Calculated Fermi velocity, density and volume per atom of crystals that contain copper

The following table gives the calculated Fermi velocity, density and volume per atom of 13 crystals that contain copper. The calculations were carried out with PBE in Quantum ESPRESSO.

```
crystal	structure	mean Fermi velocity (×10⁵ m/s)	density (g/cm³)	volume per atom (Å³)
CoCu2	fluorite	1.6	7.351	14.0
TiTaCu2	Heusler	2.0	9.978	14.8
NiCu2Ru	Cm	2.1	9.718	12.3
CuO	zinc blende	2.7	5.701	11.6
TiCuRuW	P4mm	3.6	11.293	14.6
TiNbCu2	Pmm2	3.8	7.487	14.9
Cu3Rh	Cmmm	3.8	9.675	12.6
TaCu	WC type	4.7	13.064	15.5
CuSe	P4_2/mmc	7.2	5.481	21.6
InCu2Sb	P-6m2	9.7	7.841	19.3
Cu2AgSn	F-43m	11.8	8.952	16.4
CuSn	CsCl type	12.1	7.923	19.1
Ga2Cu	antifluorite	12.1	6.745	16.7
```

At one end of the range lies TaCu, with a density of 13.064 g/cm³, and at the other end lies CuSe, with a density of 5.481 g/cm³. The values of the density are scattered without apparent order when they are set against the volume per atom. The density follows directly from two quantities, the mean atomic mass and the volume per atom. Their quotient, formed with the mass in u and the volume in Å³, is converted to g/cm³ by the factor 1.6605.